### Table of densities of states near the Fermi level for crystals of space group R-3m

Listed are 8 crystals of space group R-3m with their densities of states near the Fermi level, as calculated with PW91 in VASP. The calculations use structures relaxed earlier with PBEsol. Unlike the other quantities, the mean atomic mass is taken from the formula rather than calculated.

| crystal | DOS within 0.2 eV of the Fermi level (states/eV per atom) | mean atomic mass (u) |
|---|---|---|
| Ta2Nb2WSi5 | 0.6 | 87 |
| AgMo | 0.7 | 102 |
| Ta2Nb2WGe5 | 0.7 | 109 |
| Ta2Nb2WB5 | 0.3 | 79 |
| Ta2Nb2WC5 | 0.4 | 79 |
| CaSi2 | 0.2 | 32 |
| Ni3Sn2P2 | 0.6 | 68 |
| CoNiSi4 | 0.2 | 38 |

The density of states near the Fermi level broadly follows the mean atomic mass: crystals whose mean atomic mass is higher mostly have a higher density of states near the Fermi level. Ta2Nb2WB5 departs from this: its mean atomic mass is higher than that of Ni3Sn2P2 (79 u against 68 u), yet its density of states near the Fermi level is lower (0.3 states/eV per atom against 0.6 states/eV per atom). Crystals that contain silicon, 3 in number, average a density of states near the Fermi level of 0.3 states/eV per atom, the others 0.5 states/eV per atom. In the series Ta2Nb2WC5 0.4 states/eV per atom, Ta2Nb2WSi5 0.6 states/eV per atom, Ta2Nb2WGe5 0.7 states/eV per atom, where one element moves down a group of the periodic table, the density of states near the Fermi level rises at each step.